Listed here are 10 crystals of space group I4/mmm that contain sulfur with their density and longitudinal speed of sound, as calculated with MACE-MPA-0 in MACE. Mean atomic masses are taken from the formula of each crystal. They are not calculated results.

```
crystal,density (g/cm³),mean atomic mass (u),longitudinal speed of sound (km/s)
Nb2S5,2.33,49.4,5.25
Ba2Ti2S5O,4.32,54.7,5.57
Ba2Hf2S5O,5.83,80.8,4.74
Ge3Te2S,5.64,84.2,4.06
In3Te2S,6.02,105.3,3.04
Sn3Te2S,5.89,107.2,3.39
SnPb4Se2S3,7.10,120.2,3.29
Pb5Se4S,7.75,138.4,3.09
Pb4TeSe2S,7.69,143.3,3.01
Pb3Te2S,7.67,151.5,2.90
```

A higher mean atomic mass mostly goes with a lower longitudinal speed of sound in this table. SnPb4Se2S3 has a higher mean atomic mass than In3Te2S (120.2 u against 105.3 u), yet its longitudinal speed of sound is higher: 3.29 km/s against 3.04 km/s.

Some of these crystals exist only on paper, and calculations like these do not show whether all of them can be made.